**Crystals that contain phosphorus: elastic constant C12, estimated Vickers hardness and Debye temperature**

For 11 crystals that contain phosphorus, the elastic constant C12, estimated Vickers hardness and Debye temperature were calculated in VASP 6.6.1 with r2SCAN+D3(BJ). The results are tabulated here.

```
crystal             C12 (GPa)  estimated Vickers hardness (GPa)  elastic Debye temperature (K)
Al3GaSb2P2 (P-4m2)       29.5                               6.2                            370
Al4PN3 (P-43m)          127.0                              14.5                            805
GaP (zinc blende)        63.5                               8.9                            457
Al4Sb3P (P-43m)          47.6                               5.5                            337
AlP (Pa-3)               52.8                               8.9                            595
In2AsP (P-4m2)           28.7                               4.9                            276
Al4As3P (P-43m)          61.4                               7.1                            437
AlGaIn2P4 (P3m1)         57.1                               6.3                            374
AlP (zinc blende)        69.9                               7.9                            569
BP (zinc blende)         76.0                              27.0                           1111
Ga2AsP (P-4m2)           28.7                               8.0                            396
```

Where the elastic constant C12 is higher, the Debye temperature is usually higher too. One case against the trend: for Al4Sb3P the elastic constant C12 is 47.6 GPa and the Debye temperature is 337 K, for Ga2AsP the elastic constant C12 is 28.7 GPa and the Debye temperature is 396 K. The higher elastic constant C12 here comes with the lower Debye temperature. The same holds for GaP against AlP (Pa-3): elastic constant C12 63.5 GPa against 52.8 GPa, hence higher for GaP, while the Debye temperature of GaP (457 K) is lower than the 595 K of AlP (Pa-3). Down the group, in the series BP 76.0 GPa, AlP (zinc blende) 69.9 GPa, GaP 63.5 GPa, the elastic constant C12 decreases step by step.